The table below gives the elastic constant C13, elastic constant C11, Poisson's ratio and maximum atomic spin moment of 7 crystals of three elements. All values come from PBEsol calculations carried out in the unnamed code.

```
crystal            C13 (GPa)  C11 (GPa)  Poisson's ratio  max. spin moment of an atom (μB)
CeNiAs (P6_3/mmc)       67.3        206            0.298                              0.59
BaReF6 (R-3m)           34.0         82            0.321                              1.69
CaCo2O6 (P-31m)         76.7        244            0.308                              1.12
Mn4Co3Ni (P4/mmm)      152.2        304            0.283                              3.13
In2CoNi (P4/mmm)       123.7        180            0.331                              0.72
Ca2Cr2O5 (P4/mmm)       64.9        249            0.322                              2.24
NbVO4 (I4_1md)         157.0        482            0.302                              1.29
```

The elastic constant C13 spans a range from 34.0 GPa for BaReF6 to 157.0 GPa for NbVO4. As a rule, though not without exception, the crystals with the higher elastic constant C13 also show the higher elastic constant C11. In2CoNi and Ca2Cr2O5 depart from the trend. With an elastic constant C13 of 123.7 GPa, In2CoNi exceeds Ca2Cr2O5 (64.9 GPa), yet the elastic constant C11 of In2CoNi, 180 GPa, is lower than that of Ca2Cr2O5, 249 GPa.